In the table that follows, 9 point defects in crystals that contain silicon are listed together with their maximum shift of a host atom, density of states near the Fermi level and outward shift of the neighbours, as calculated with PBEsol in the unnamed code.

| crystal | crystal structure | defect | max. shift of a host atom (Å) | DOS within 0.4 eV of the Fermi level (states/eV per atom) | mean outward shift of neighbours (Å) |
|---|---|---|---|---|---|
| CoNi2Si6 | Immm | Si vacancy (next to 2 Co and 2 Ni), cell of 35 atoms | 0.042 | 0.2 | 0.002 |
| Ti4Si3Ge | P2/m | Ge-on-Si antisite (site 3 of 3), cell of 32 atoms | 0.087 | 0.6 | 0.033 |
| NbSi2 | P6_422 | Nb-on-Si antisite, cell of 27 atoms | 0.099 | 0.4 | 0.017 |
| ThRhSi3 | I4mm | Si-on-Rh antisite, cell of 25 atoms | 0.101 | 0.5 | 0.097 |
| NiSi | Pmmn | Si vacancy, cell of 31 atoms | 0.134 | 0.2 | −0.019 |
| Ti8Si7Ge | C2/m | Ti vacancy (site 1 of 3), cell of 31 atoms | 0.170 | 0.6 | −0.054 |
| Ta2SiGe | Pmm2 | Ta vacancy (next to 4 Ge, 2 Si and 6 Ta), cell of 31 atoms | 0.181 | 0.5 | −0.081 |
| HfTiSiGe | Pm | Hf vacancy (next to 3 Ge and 4 Si), cell of 31 atoms | 0.272 | 0.5 | −0.150 |
| Si3GeSn | R3m | Si vacancy (site 1 of 6), cell of 29 atoms | 1.610 | 0.2 | −0.520 |

A tendency is seen for the maximum shift of a host atom to decrease as the outward shift of the neighbours increases: crystals with a larger outward shift of the neighbours mostly show a smaller maximum shift of a host atom. The tendency does not hold for the Si-on-Rh antisite in ThRhSi3 and the Si vacancy in CoNi2Si6. Here the Si-on-Rh antisite in ThRhSi3 has the larger outward shift of the neighbours (0.097 Å, against 0.002 Å for the Si vacancy in CoNi2Si6), but its maximum shift of a host atom, 0.101 Å, is larger than the 0.042 Å found for the Si vacancy in CoNi2Si6. At one end of the range lies the Si vacancy in Si3GeSn, with a maximum shift of a host atom of 1.610 Å, and at the other end lies the Si vacancy in CoNi2Si6, with a maximum shift of a host atom of 0.042 Å.